The table below lists the minimum direct gap, electron affinity and ionisation energy of 9 films that contain indium, all calculated with PBEsol+D3(BJ) in SIESTA 5.4.2. For the geometry, we relied on structures that had already been relaxed with PBE.

```
crystal,crystal structure,film,minimum direct gap (eV),electron affinity (eV),ionisation energy (eV)
AlInHgO4(11-20),R3m,8.4 Å,1.063,5.05,6.11
GaInO3(100),C2/m,6.5 Å,1.732,5.03,6.74
In2SeS2(100),C2,9.9 Å,0.948,5.02,5.95
AlInCdO4(11-20),R3m,6.7 Å,1.244,4.84,6.02
GaIn3N4(010),Cm,7.0 Å,0.776,4.68,5.40
GaIn2SbAs2(010),Imm2,6.5 Å,0.722,4.17,4.49
InSb(10-10),wurtzite,12.1 Å,0.538,3.98,4.52
GaInAsP(11-20),R3m,12.4 Å,1.027,3.97,4.99
GaInP2(11-20),R3m,8.1 Å,1.613,3.85,5.21
```

No crystal here goes above the electron affinity of AlInHgO4(11-20), which is 5.05 eV, or below that of GaInP2(11-20), which is 3.85 eV. As a rule of thumb, the electron affinity tends to be larger where the ionisation energy is higher. There are exceptions. GaInP2(11-20) goes against this: its ionisation energy is higher than that of GaIn2SbAs2(010) (5.21 eV against 4.49 eV), yet its electron affinity is smaller (3.85 eV against 4.17 eV). On average, the electron affinity is 4.97 eV for the 3 crystals that contain oxygen and 4.28 eV for the rest.